What follows is a table of 10 elemental crystals together with their maximum zone-centre phonon frequency without LO shift and elastic constant C13. The values are not measured but calculated, using PBE as implemented in GPAW 26.7.0.

\begin{tabular}{lrr}
\hline
crystal & max. phonon at Γ, no LO shift (cm⁻¹) & C13 (GPa) \\
\hline
S (P3\_221) & 486 & 2 \\
Se (P3\_121) & 226 & 11 \\
Sb (R-3m) & 145 & 19 \\
Te (P3\_221) & 130 & 20 \\
Te (P3\_121) & 130 & 21 \\
Ge (P4\_32\_12) & 271 & 24 \\
Si (R-3) & 469 & 39 \\
Ti (P6/mmm) & 219 & 53 \\
Ti (hcp) & 182 & 77 \\
Pd (hcp) & 206 & 121 \\
\hline
\end{tabular}

Among these crystals the elastic constant C13 is highest for Pd, at 121 GPa, and lowest for S, at 2 GPa. In this table the elastic constant C13 does not follow the maximum zone-centre phonon frequency without LO shift in any evident manner.